This table gives density of states near the Fermi level and net spin moment per atom for 15 films with (111) faces. None of these values are measured. They come from LDA (VWN) calculations carried out in FLEUR. The crystal structures had been relaxed with PBE before these calculations.

```
crystal,crystal structure,film,DOS within 0.2 eV of the Fermi level (states/eV per atom),net moment per atom (μB)
Ni(111),fcc,4.1 Å,2.10,0.7
Fe5Ni9Pt6(111),–,"10 Å, Pt at the surface",0.86,1.1
Fe5Co6Ni9(111),–,"10 Å, Co at the surface",1.04,1.5
VAg3(111),Cu3Au type,9.5 Å,1.02,0.8
FeNi3(111),–,"10 Å, Ni at the surface",0.93,1.2
MnPt3(111),Cu3Au type,9.1 Å,1.05,1.1
Fe(111),bcc,12.2 Å,1.24,2.3
Fe5Ni9Pd6(111),–,"10 Å, Pd at the surface",0.85,1.1
FePd3(111),Cu3Au type,4.5 Å,1.09,1.0
Co5Pt2(111),–,"14 Å, Pt at the surface",1.09,1.3
Co5Ni2(111),–,"14 Å, Ni at the surface",1.29,1.4
VPt3(111),Cu3Au type,9.0 Å,1.24,0.2
CoPd3(111),Cu3Au type,6.7 Å,1.63,0.8
Co5Rh2(111),–,"14 Å, Rh at the surface",1.35,1.3
Co(111),–,"14 Å, Co at the surface",1.15,1.6
```

We see no clear trend connecting the net spin moment per atom to the density of states near the Fermi level here.